## Films that contain gallium compared by electron affinity, ionisation energy and minimum direct gap

The table below lists the electron affinity, ionisation energy and minimum direct gap of 6 films that contain gallium, all calculated with PBEsol in GPAW 26.7.0. These calculations start from structures that had already been relaxed, using HSE06 rather than the method applied here.

| crystal | crystal structure | film | electron affinity (eV) | ionisation energy (eV) | minimum direct gap (eV) |
|---|---|---|---|---|---|
| GaCdSbSe(11-20) | R3m | 15.1 Å | 4.1 | 4.941 | 0.815 |
| Ga2In2Te5S(010) | Cm | 4.2 Å | 4.1 | 5.361 | 1.280 |
| ScGaN2(10-10) | R-3m | 3.6 Å | 3.5 | 4.444 | 1.411 |
| Al4GaAsP4(010) | Cm | 3.9 Å | 3.6 | 5.779 | 2.291 |
| GaHO2(010) | Pnma | 4.5 Å | 5.4 | 8.262 | 2.978 |
| TaGaO4(010) | P2/c | 16.7 Å | 4.4 | 7.548 | 3.100 |

The minimum direct gap ranges from 0.815 eV for GaCdSbSe(11-20) up to 3.100 eV for TaGaO4(010). As a rule of thumb, the ionisation energy follows the minimum direct gap here. A crystal whose minimum direct gap is larger mostly has an ionisation energy that is higher. Compare ScGaN2(10-10) and GaCdSbSe(11-20): the minimum direct gap is larger for ScGaN2(10-10) (1.411 eV, against 0.815 eV), while the ionisation energy is lower (4.444 eV, against 4.941 eV).